For 7 crystals that contain bromine, the formation energy and density given below were calculated with r2SCAN using GPAW 26.7.0.

```
crystal    structure  formation energy (eV/atom)  density (g/cm³)
Sr2IBrCl2      P-6m2                     -2.3657            2.836
Na3YBr6        Fm-3m                     -1.9080            3.054
Cs3InBr6       Fm-3m                     -1.7533            3.751
CsPbIBr2        Amm2                     -1.5062            4.657
VCuBr2F         P2/m                     -1.2977            4.721
CsPbI2Br        Pmmm                     -1.3943            4.866
Cu3AgBr4       Pm-3m                     -0.3097            6.171
```

Of all entries, Cu3AgBr4 has the highest density (6.171 g/cm³) and Sr2IBrCl2 has the lowest (2.836 g/cm³). The density and the formation energy tend to rise together: a higher density usually means a higher formation energy. CsPbI2Br and VCuBr2F go against this tendency: CsPbI2Br has the higher density (4.866 g/cm³ against 4.721 g/cm³), yet its formation energy, -1.3943 eV/atom, is lower than that of VCuBr2F, -1.2977 eV/atom.